For 7 crystals of space group P3m1, the mean nearest-neighbour distance, elastic constant C33 and minimum optical phonon frequency were calculated with SevenNet-l3i5, using SevenNet 0.13.0. The results are gathered in the table below.

| crystal | mean nearest-neighbour distance (Å) | C33 (GPa) | min. optical phonon at Γ (cm⁻¹) |
|---|---|---|---|
| CrW3B8 | 1.9246 | 533.11 | 64 |
| Mg4SiSnO8 | 1.8778 | 281.74 | 91 |
| TiTa3Al2C2 | 2.3336 | 279.68 | 50 |
| NiPt4Ge5 | 2.5007 | 227.83 | 11 |
| LaSc2BiO6 | 2.2134 | 117.58 | 47 |
| Cd5PbSe3S3 | 2.6338 | 69.80 | 11 |
| ZnHgAsBr | 2.5948 | 12.76 | 30 |

The mean nearest-neighbour distance and the minimum optical phonon frequency tend to move in opposite directions: where the mean nearest-neighbour distance is larger, the minimum optical phonon frequency is mostly lower. An exception is TiTa3Al2C2. Its mean nearest-neighbour distance (2.3336 Å) is larger than that of LaSc2BiO6 (2.2134 Å), while its minimum optical phonon frequency (50 cm⁻¹) is higher than that of LaSc2BiO6 (47 cm⁻¹).